## Exercise: defect formation energy and maximum shift of a host atom for silicon vacancies

We look at 8 silicon vacancies. The table gives their defect formation energy and maximum shift of a host atom. The values were calculated in MACE with MACE-MPA-0.

| crystal | crystal structure | defect | defect formation energy (eV) | max. shift of a host atom (Å) |
|---|---|---|---|---|
| Si4GePb | P3m1 | Si vacancy (site 1 of 4), cell of 23 atoms | 1.9 | 0.31 |
| HfTiSi2Ge2 | F222 | Si vacancy, cell of 35 atoms | 1.6 | 0.10 |
| ScInSi2O7 | C2 | Si vacancy, cell of 32 atoms | 14.1 | 1.24 |
| Co4Si3Ge | R3 | Si vacancy, cell of 31 atoms | 1.8 | 0.14 |
| Si | I4_1/amd | Si vacancy, cell of 31 atoms | 0.8 | 0.11 |
| Si2Ge | P3m1 | Si vacancy (site 6 of 8), cell of 47 atoms | 2.8 | 0.84 |
| SiGe3 | C2/m | Si vacancy, +1% biaxial strain in the (11-20) plane, cell of 31 atoms | 1.9 | 0.41 |
| SnSiO4 | I4_1/amd | Si vacancy, cell of 35 atoms | 13.5 | 0.12 |

Of all the crystals, the Si vacancy in ScInSi2O7 has the highest defect formation energy. It is 14.1 eV. At the other end stands the Si vacancy in Si, with 0.8 eV. Crystals with a larger maximum shift of a host atom mostly have a higher defect formation energy as well.

The trend has exceptions. One is the Si vacancy in SiGe3. Its maximum shift of a host atom is 0.41 Å, above the 0.12 Å of the Si vacancy in SnSiO4. But its defect formation energy, 1.9 eV, is lower than the 13.5 eV of the Si vacancy in SnSiO4. On average, the defect formation energy is 2.0 eV for the crystals that contain germanium, of which there are 5. It is 9.5 eV for the rest. All defects here are neutral, and the energies refer to exchange of atoms with the pure elements.